Each of the 8 crystals that contain scandium in the table was calculated with revPBE in SIESTA 5.4.2, and the columns give the elastic constant C44, band gap and bulk modulus that came out.

```
crystal           structure  C44 (GPa)  band gap (eV)  bulk modulus (GPa)
ScInN2               P4/mmm     125.98            0.3                 164
LaScO3     cubic perovskite      78.28            2.9                 151
ScInN2                 R-3m      77.02            1.8                 170
ScGaO3                  R32      67.77            3.5                 170
ScInN2                P-4m2      61.34            1.3                 122
ScInO3     cubic perovskite      26.24            0.0                 118
ScAlAg2O4             P-3m1      12.62            1.5                 125
ScGaO3     cubic perovskite       7.17            0.0                  99
```

Most crystals with a higher bulk modulus also show a larger band gap, but this holds as a tendency rather than a rule. An example that breaks the trend is ScInN2 (P4/mmm), which has a higher bulk modulus than ScAlAg2O4 (164 GPa and 125 GPa) but a band gap that is smaller (0.3 eV and 1.5 eV). Averaged over the 4 crystals that contain indium, the band gap is 0.8 eV. For the remaining crystals the average is 2.0 eV.

With revPBE, calculated band gaps usually come out smaller than those found by measurement.